### Data on surface energy and mean nearest-neighbour distance for films that contain tungsten

The table lists surface energy and mean nearest-neighbour distance for 12 films that contain tungsten, calculated with SevenNet-l3i5 in SevenNet.

| crystal | crystal structure | film | surface energy (J/m²) | mean nearest-neighbour distance (Å) |
|---|---|---|---|---|
| HfWO4(010) | Cmmm | 10.5 Å | 0.951 | 2.03 |
| CrWSi4(100) | C2/m | 3.8 Å | 1.197 | 2.53 |
| W3Si4Ge2(001) | C2/m | 13.7 Å | 1.529 | 2.57 |
| WSi2(110) | I4/mmm | 11.3 Å | 1.690 | 2.54 |
| WSiGe(100) | I4mm | 6.5 Å | 2.107 | 2.54 |
| Nb2WCN2(010) | Amm2 | 7.3 Å | 2.349 | 2.14 |
| NbWMo(11-20) | P3m1 | 11.2 Å | 2.542 | 2.71 |
| AgW2(11-20) | CdI2 type | 9.3 Å | 2.900 | 2.70 |
| HfWC(11-20) | P3m1 | 4.6 Å | 3.009 | 2.12 |
| ZrVWC2(11-20) | R3m | 9.3 Å | 3.123 | 2.06 |
| Ni3W2Si(10-10) | P6_3/mmc | 12.3 Å | 3.224 | 2.43 |
| WMo(100) | Cmmm | 6.3 Å | 4.219 | 2.63 |

No clear relation between surface energy and mean nearest-neighbour distance is seen in this table. The mean nearest-neighbour distance is largest for NbWMo(11-20) (2.71 Å) and smallest for HfWO4(010) (2.03 Å).